Calculated minimum optical phonon frequency, Young's modulus, density and elastic constant C12 of crystals that contain cobalt

This table holds the minimum optical phonon frequency, Young's modulus, density and elastic constant C12 of 7 crystals that contain cobalt. All values were computed in SevenNet at the SevenNet-0 level.

```
crystal           min. optical phonon at Γ (cm⁻¹)  Young's modulus (GPa)  density (g/cm³)  C12 (GPa)
ScTaCo2 (P4/mmm)                           102.34                  88.53            9.574      129.9
Co6PdPt (P4/mmm)                            77.57                 131.54           11.229      135.9
Fe3Co2Pd (P-3m1)                            70.41                 139.50            8.931      108.4
Co3Pd (P-6m2)                               55.21                 158.83            9.545      157.5
Co3Pd2 (I4/mmm)                             89.00                 166.18           10.095       98.2
FeCo9 (P-6m2)                               43.82                 174.06            8.972       85.0
FeCo4 (I4/mmm)                             107.18                 217.76            8.964       74.2
```

- Crystals with a higher Young's modulus mostly have a lower elastic constant C12, though not in every case.
- Compare Co3Pd and ScTaCo2: the Young's modulus is 158.83 GPa for Co3Pd and 88.53 GPa for ScTaCo2, while the elastic constant C12 is 157.5 GPa and 129.9 GPa. So here the higher Young's modulus goes with the higher elastic constant C12.
- Of the crystals in the table, Co3Pd has the highest elastic constant C12, 157.5 GPa, and FeCo4 the lowest, 74.2 GPa.
- Split by whether they contain iron, the crystals give mean elastic constants C12 of 89.2 GPa (the 3 that do) and 130.4 GPa (the rest).